Lattice parameter c and volume per atom for a set of crystals of space group R-3c that contain oxygen

The values in the table come from SevenNet-0+D3(BJ) calculations in SevenNet 0.13.0 and give the lattice parameter c and volume per atom of 6 crystals of space group R-3c that contain oxygen. The mean atomic mass in the table is not a result of the calculations but follows from the formula.

| crystal | mean atomic mass (u) | c (Å) | volume per atom (Å³) |
|---|---|---|---|
| CaCO3 | 20.0 | 16.89 | 12.37 |
| In2O3 | 55.5 | 14.64 | 13.05 |
| LaInO3 | 60.3 | 13.99 | 14.19 |
| LiTaO3 | 47.2 | 13.71 | 10.71 |
| Ga2O3 | 37.5 | 13.53 | 9.89 |
| Al2O3 | 20.4 | 13.04 | 8.60 |

The table shows a general tendency for the lattice parameter c to increase along with the volume per atom, although not in every case. LaInO3 and CaCO3 go against this tendency: LaInO3 has the larger volume per atom (14.19 Å³ against 12.37 Å³), yet its lattice parameter c is smaller (13.99 Å against 16.89 Å). The lattice parameter c increases steadily along Al2O3 13.04 Å, Ga2O3 13.53 Å, In2O3 14.64 Å, where one element moves down its group of the periodic table. CaCO3 has the largest lattice parameter c in the table, 16.89 Å, and Al2O3 has the smallest, 13.04 Å.